# Bismuth-doped crystals: distance to the site's neighbours and change in volume per atom

The table below gives the distance to the site's neighbours and change in volume per atom of 11 bismuth-doped crystals. I calculated all values with SCAN in VASP.

| crystal | crystal structure | defect | mean distance to neighbours (Å) | change in volume (%) |
|---|---|---|---|---|
| Mg2Sn | antifluorite | Bi-doped, cell of 24 atoms | 3.026 | 1.220 |
| Pb2SeS | R-3m | Bi-doped, +1.5% biaxial strain in the (0001) plane, cell of 28 atoms | 2.927 | -0.242 |
| PbSnS2 | P4/mmm | Bi-doped, cell of 32 atoms | 2.878 | -0.296 |
| MgTe | Imm2 | Bi-doped, +0.5% biaxial strain in the (110) plane, cell of 32 atoms | 2.862 | 0.268 |
| Si3Ge5Sn2 | R3m | Bi-doped, cell of 30 atoms | 2.764 | 3.274 |
| TaCu3S4 | P-43m | Bi-doped, cell of 32 atoms | 2.697 | 2.262 |
| SiGe | R3m | Bi-doped, cell of 42 atoms | 2.680 | 1.611 |
| ZnTe | P6_422 | Bi-doped, cell of 24 atoms | 2.662 | 0.043 |
| OsO2 | P4_2/mnm | Bi-doped, cell of 24 atoms | 2.221 | 5.088 |
| Ge3N4 | I-43d | Bi-doped, cell of 28 atoms | 2.188 | 4.699 |
| Ir3RuO8 | Cmmm | Bi-doped, cell of 24 atoms | 2.152 | 4.689 |

As a tendency, the change in volume per atom and the distance to the site's neighbours run in opposite directions: the crystals whose change in volume per atom is larger mostly have a distance to the site's neighbours that is smaller. The tendency does not hold for Bi-doped Si3Ge5Sn2 and Bi-doped ZnTe. The change in volume per atom is 3.274 % for Bi-doped Si3Ge5Sn2 and 0.043 % for Bi-doped ZnTe, so it is larger for Bi-doped Si3Ge5Sn2, whereas the distance to the site's neighbours of Bi-doped Si3Ge5Sn2 (2.764 Å) is larger than that of Bi-doped ZnTe (2.662 Å). Another case I found runs against the trend as well. For Bi-doped Mg2Sn the change in volume per atom is 1.220 % and for Bi-doped PbSnS2 it is -0.296 %, so Bi-doped Mg2Sn has the larger change in volume per atom. Even so, the distance to the site's neighbours of Bi-doped Mg2Sn, 3.026 Å, is larger than that of Bi-doped PbSnS2, 2.878 Å. Averaged over the 3 crystals that contain sulfur, the change in volume per atom is 0.575 %. For the rest of the table, the mean is 2.611 %.